Below are the net spin moments per atom of 15 crystals that contain iron. We calculated them with PW91, using VASP. The calculations used structures already relaxed with a different method, PBE. Bear in mind that the mean atomic mass is not a computed value. The formula fixes it.

| crystal | net moment per atom (μB) | mean atomic mass (u) |
|---|---|---|
| FeAu7 (Im-3m) | 0.388 | 179.3 |
| FeNi2Ir (Pmm2) | 0.999 | 91.4 |
| Zr4Fe3Mo5 (C2/m) | 0.295 | 84.3 |
| Fe3Co2Pt (Cmmm) | 2.000 | 80.1 |
| InFeCo4NiSb (R3m) | 0.943 | 73.4 |
| Fe2Co3Ni2 (I4mm) | 1.559 | 58.0 |
| FeCo (P2_1/m) | 2.158 | 57.4 |
| FeNi (R-3m) | 1.594 | 57.3 |
| Fe4Co3 (R-3m) | 2.126 | 57.2 |
| Fe3Ni2 (C2/m) | 1.766 | 57.0 |
| FeHSe2 (Pnnm) | 0.217 | 53.7 |
| Fe4N (Pm-3m) | 1.896 | 47.5 |
| KFe2S6 (Fd-3m) | 0.420 | 38.1 |
| FeNiO2 (Fd-3m) | 1.037 | 36.6 |
| Fe2CoNiB4 (Pm) | 0.160 | 34.1 |

There is no clear link between mean atomic mass and net spin moment per atom in this table. The net spin moment per atom ranges from 0.160 μB for Fe2CoNiB4 to 2.158 μB for FeCo.